Work function and density of states near the Fermi level across films with (010) faces

The table below lists work function and density of states near the Fermi level for 8 films with (010) faces. These are calculated values, obtained with PBEsol using GPAW 26.7.0. For the structures themselves, a relaxation with PBE was done first, and these calculations start from it.

| crystal | crystal structure | film | work function (eV) | DOS within 0.2 eV of the Fermi level (states/eV per atom) |
|---|---|---|---|---|
| Fe3Co(010) | Cmmm | 4.0 Å | 3.876 | 0.97 |
| Ba2AlSb(010) | – | 10 Å, Sb at the surface | 2.848 | 0.93 |
| Ba4Al2SbAs(010) | – | 10 Å, As at the surface | 2.733 | 0.90 |
| W2Si3Ge(010) | – | 12 Å, Ge at the surface | 4.469 | 0.55 |
| BeAlInNi3(010) | – | 12 Å, In at the surface | 4.052 | 0.54 |
| BeAl2Ni3(010) | – | 12 Å, Al at the surface | 4.709 | 0.50 |
| Pt4Si2GePb(010) | – | 12 Å, Pb at the surface | 4.184 | 0.43 |
| Si4GeC(010) | Cm | 5.4 Å | 4.930 | 0.26 |

Of all the entries, Fe3Co(010) comes out with the highest density of states near the Fermi level (0.97 states/eV per atom) and Si4GeC(010) with the lowest (0.26 states/eV per atom). If you compare work functions and densities of states near the Fermi level, the crystals with the larger work functions mostly have the lower densities of states near the Fermi level.

The trend does not hold everywhere. Fe3Co(010) has a larger work function than Ba4Al2SbAs(010) (3.876 eV vs. 2.733 eV), and still its density of states near the Fermi level (0.97 states/eV per atom) is higher than that of Ba4Al2SbAs(010) (0.90 states/eV per atom). The 3 crystals that contain germanium have a mean density of states near the Fermi level of 0.41 states/eV per atom, while the rest average 0.77 states/eV per atom.